Computed minimum direct gaps across crystals that contain aluminium

Runs with PBE in VASP give the minimum direct gaps of 11 crystals that contain aluminium shown below. All structures were relaxed with PBEsol before these calculations. The mean atomic mass is not a calculated result. It follows from the formula.

```json
[
  {"crystal": "AlIn2N3", "structure": "P3m1", "minimum direct gap (eV)": 0.24, "mean atomic mass (u)": 49.77},
  {"crystal": "AlBN2", "structure": "Pmn2_1", "minimum direct gap (eV)": 4.54, "mean atomic mass (u)": 16.45},
  {"crystal": "LuYAl2O6", "structure": "I-42m", "minimum direct gap (eV)": 3.84, "mean atomic mass (u)": 41.38},
  {"crystal": "ScAl2InN4", "structure": "P3m1", "minimum direct gap (eV)": 1.60, "mean atomic mass (u)": 33.72},
  {"crystal": "NbAlO4", "structure": "P2_1", "minimum direct gap (eV)": 2.75, "mean atomic mass (u)": 30.65},
  {"crystal": "Sc3AlGaN5", "structure": "Cm", "minimum direct gap (eV)": 1.40, "mean atomic mass (u)": 30.16},
  {"crystal": "Al2GaIn2P5", "structure": "R3m", "minimum direct gap (eV)": 1.13, "mean atomic mass (u)": 50.82},
  {"crystal": "TiAl2PbO6", "structure": "I-42m", "minimum direct gap (eV)": 1.35, "mean atomic mass (u)": 40.50},
  {"crystal": "InAlN2", "structure": "P3m1", "minimum direct gap (eV)": 1.00, "mean atomic mass (u)": 42.45},
  {"crystal": "MgZrAl2O6", "structure": "P4/mmm", "minimum direct gap (eV)": 2.69, "mean atomic mass (u)": 26.55},
  {"crystal": "Sc2AlInN4", "structure": "Pmmm", "minimum direct gap (eV)": 0.86, "mean atomic mass (u)": 35.97}
]
```

The largest minimum direct gap belongs to AlBN2 (4.54 eV), the smallest to AlIn2N3 (0.24 eV). Crystals with a higher mean atomic mass tend to have a smaller minimum direct gap. Not every pair follows the rule. The mean atomic mass of LuYAl2O6 is higher than that of Sc3AlGaN5, 41.38 u against 30.16 u, yet its minimum direct gap, 3.84 eV, is larger than that of Sc3AlGaN5, 1.40 eV. Another case: Al2GaIn2P5 shows a higher mean atomic mass than Sc2AlInN4 does (50.82 u and 35.97 u), and still its minimum direct gap, at 1.13 eV, is larger than the 0.86 eV of Sc2AlInN4.